Table of volume per atom and density for crystals that contain phosphorus

For 16 crystals that contain phosphorus, the volume per atom and density were calculated with PBE using VASP 6.6.1 and are given below. The mean atomic mass is derived from the composition and does not depend on the calculations.

```
crystal             mean atomic mass (u)  volume per atom (Å³)  density (g/cm³)
Ba4Bi2PN (Amm2)                   126.53                 36.05            5.828
TiP2S6 (Fdd2)                      33.58                 27.81            2.005
AlGaIn2As3P (P3m1)                 72.76                 25.79            4.684
AlInAsP (P3m1)                     61.92                 24.94            4.123
Ga4SbAsP2 (R3m)                    67.19                 23.76            4.696
GaInP2 (Pmc2_1)                    61.62                 23.51            4.352
AlIn4As4P (I4mm)                   81.69                 22.80            5.949
Al7InAs3P5 (Cm)                    42.71                 22.47            3.156
Ba2Pd4As3P (P4mm)                  95.61                 22.39            7.091
LuScP2 (P4/mmm)                    70.47                 20.04            5.839
Au2P3 (C2/m)                       97.37                 19.52            8.283
Zr10Al3P3 (P-62m)                  67.88                 19.51            5.776
Ga5As2PN2 (R3m)                    55.74                 18.19            5.088
Nb8As7P (P1)                       81.17                 17.49            7.706
TaNb3P4 (Cmmm)                     72.95                 16.27            7.444
Co2Ni4P3 (Amm2)                    49.51                 10.91            7.533
```

The density and the volume per atom tend to run in opposite directions: a higher density usually comes with a smaller volume per atom. The tendency fails for Ba4Bi2PN and Al7InAs3P5. Although Ba4Bi2PN has the higher density, 5.828 g/cm³ against 3.156 g/cm³, its volume per atom of 36.05 Å³ is larger than the 22.47 Å³ of Al7InAs3P5. Although Ba4Bi2PN has the larger volume per atom, it is denser than Al7InAs3P5 because its atoms are heavier on average, at 126.53 u against 42.71 u. The comparison of AlIn4As4P with Ga5As2PN2 likewise departs from the trend: with a higher density of 5.949 g/cm³ against 5.088 g/cm³, AlIn4As4P still has a larger volume per atom, 22.80 Å³ compared with 18.19 Å³. Despite a larger volume per atom, AlIn4As4P is denser than Ga5As2PN2. The reason is the heavier average atom in AlIn4As4P: 81.69 u, against 55.74 u. Although the density of Ba4Bi2PN (5.828 g/cm³) is close to that of Zr10Al3P3 (5.776 g/cm³), their volume per atom differs clearly: 36.05 Å³ against 19.51 Å³. In this set, Co2Ni4P3 has the smallest volume per atom, 10.91 Å³, and Ba4Bi2PN the largest, 36.05 Å³.